**A table of transverse speed of sound and Young's modulus for crystals of space group I4mm**

The following table collects transverse speed of sound and Young's modulus for 13 crystals of space group I4mm. These are calculated values, obtained with r2SCAN using the unnamed code.

```
crystal       transverse speed of sound (km/s)  Young's modulus (GPa)
NbVMo                                     1.66                   67.8
Ba4I2BrClF4                               1.75                   39.0
LaGa3Rh                                   2.06                   86.7
TaWGe                                     2.36                  222.3
BaCa3Sb2O                                 2.47                   64.1
BaCa3Cl4F4                                2.49                   56.3
VWGe                                      2.60                  213.9
TiAlIr                                    2.92                  220.4
TiAlAg                                    3.18                  160.8
TiAlCu                                    3.61                  178.9
Ta2V2Si4As3P                              3.76                  268.8
Ti2V2Si4As3P                              4.59                  268.3
HfTi2C2N                                  5.03                  482.9
```

Among the crystals in the table, HfTi2C2N has the highest transverse speed of sound (5.03 km/s), and NbVMo has the lowest transverse speed of sound (1.66 km/s). If we compare the Young's modulus with the transverse speed of sound, we see a general tendency for a higher Young's modulus to come with a higher transverse speed of sound. We should not read too much into this tendency. For TaWGe the Young's modulus is 222.3 GPa and for TiAlAg it is 160.8 GPa, so TaWGe has the higher Young's modulus. Its transverse speed of sound, however, is lower, at 2.36 km/s against 3.18 km/s. The 5 crystals that contain titanium have a mean transverse speed of sound of 3.87 km/s, while the others average 2.39 km/s.